Longitudinal speed of sound and lattice parameter a of crystals of space group I-42m that contain sulfur

This table covers longitudinal speed of sound and lattice parameter a for 7 crystals of space group I-42m that contain sulfur. The numbers come from calculations. They were run in the unnamed code with r2SCAN.

```
crystal	longitudinal speed of sound (km/s)	a (Å)
ZnCu2GeS4	5.488	5.28
TaCu3S4	4.569	5.32
GaCd2CuS4	4.708	5.56
ZnAg2SnS4	4.237	5.48
Zn4TeSe2S	4.474	5.71
Cu3AsS4	5.358	5.26
K2NaSbS4	3.317	7.77
```

The top value of the lattice parameter a belongs to K2NaSbS4: 7.77 Å. The bottom value belongs to Cu3AsS4: 5.26 Å. A higher longitudinal speed of sound mostly goes with a smaller lattice parameter a. The link is not strict.

An exception is ZnCu2GeS4 compared with Cu3AsS4. Its longitudinal speed of sound is higher: 5.488 km/s versus 5.358 km/s. Its lattice parameter a is larger: 5.28 Å versus 5.26 Å. Group the crystals by whether they contain copper. The 4 that do average 5.36 Å in lattice parameter a. The others average 6.32 Å.